### Calculated maximum gap near the Fermi level, change in volume per atom and maximum atomic spin moment of point defects in crystals that contain oxygen

Below are maximum gap near the Fermi level, change in volume per atom and maximum atomic spin moment of 10 point defects in crystals that contain oxygen, all computed with HSE06 using the unnamed plane-wave code.

```
crystal    crystal structure                      defect  max. gap near the Fermi level (eV)  change in volume (%)  max. spin moment of an atom (μB)
LiLa2FeO6                R-3                     8.33% S                                1.50                 8.533                             2.844
Ti4Bi2O11               C2/m   P-doped, cell of 34 atoms                                1.20                 6.048                             0.279
Sc2Ge2O7                C2/m   P-doped, cell of 33 atoms                                2.07                 3.845                             0.393
SnO2                  rutile                    6.25% Na                                1.36                 1.975                             0.620
Na3InP2O8               C2/m  Ge-doped, cell of 56 atoms                                3.09                 1.576                             0.761
Nb2O5                   C2/c   H-doped, cell of 28 atoms                                2.65                 0.833                             0.410
Y2O3                    C2/m  Sn-doped, cell of 30 atoms                                2.22                 0.596                             0.173
BaO                NiAs type  Rb-doped, cell of 36 atoms                                3.88                 0.426                             0.078
In2O3                   R-3c                    6.25% Au                                1.61                 0.180                             0.943
ScVO4                 I4_1/a  Mn-doped, cell of 24 atoms                                3.18                -0.347                             1.691
```

The largest change in volume per atom belongs to LiLa2FeO6 with 8.33% S (8.533 %), the smallest to Mn-doped ScVO4 (-0.347 %). A larger change in volume per atom mostly goes with a smaller maximum gap near the Fermi level. One case against the tendency is Ge-doped Na3InP2O8 versus In2O3 with 6.25% Au: change in volume per atom 1.576 % against 0.180 %, but maximum gap near the Fermi level 3.09 eV against 1.61 eV, so the maximum gap near the Fermi level of Ge-doped Na3InP2O8 is larger.